Crystals of the CsCl type that contain palladium and their bulk modulus, formation energy, lattice parameter a and shear modulus

Below are bulk modulus, formation energy, lattice parameter a and shear modulus of 6 crystals of the CsCl type that contain palladium, calculated with PBE using VASP.

| crystal | bulk modulus (GPa) | formation energy (eV/atom) | a (Å) | shear modulus (GPa) |
|---|---|---|---|---|
| CaPd | 55.22 | -0.6582 | 3.540 | 20.8 |
| LiPd | 74.23 | -0.4196 | 2.991 | 29.6 |
| InPd | 113.17 | -0.4833 | 3.306 | 27.9 |
| PdSi | 150.91 | -0.2631 | 3.064 | 24.8 |
| CuPd | 153.54 | -0.1175 | 3.015 | 45.3 |
| AlPd | 155.65 | -0.8648 | 3.076 | 51.3 |

Crystals with a higher formation energy mostly have a smaller lattice parameter a. The trend does not hold for CaPd and AlPd. Although the formation energy of CaPd is higher (-0.6582 eV/atom versus -0.8648 eV/atom), its lattice parameter a is larger (3.540 Å versus 3.076 Å). The formation energy is highest for CuPd and lowest for AlPd, at -0.1175 eV/atom and -0.8648 eV/atom respectively.